Point defects in crystals that contain phosphorus: change in volume per atom and maximum atomic spin moment

This table contains 6 point defects in crystals that contain phosphorus. Their change in volume per atom and maximum atomic spin moment were computed with PBEsol in VASP.

```
crystal     crystal structure                      defect  change in volume (%)  max. spin moment of an atom (μB)
K2BaMgP2O8              P-3m1  Sn-doped, cell of 42 atoms                  4.58                             0.442
K3Li3AsP                  R3m  Sn-doped, cell of 32 atoms                  3.00                             0.253
Sr3P4                    Fdd2  Ge-doped, cell of 28 atoms                  1.22                             0.122
Al5As2P3                  R3m  Ti-doped, cell of 30 atoms                  0.43                             0.690
LiVPO5                   Pnma  Mg-doped, cell of 32 atoms                  0.26                             1.229
GdP                 rock salt                       25% S                 -1.79                             6.792
```

The change in volume per atom ranges from -1.79 % for GdP with 25% S to 4.58 % for Sn-doped K2BaMgP2O8. As a rule, crystals whose maximum atomic spin moment is larger have a smaller change in volume per atom. An exception is formed by Sn-doped K2BaMgP2O8 and Ge-doped Sr3P4: Sn-doped K2BaMgP2O8 has the larger maximum atomic spin moment (0.442 μB against 0.122 μB), yet its change in volume per atom is larger (4.58 % against 1.22 %).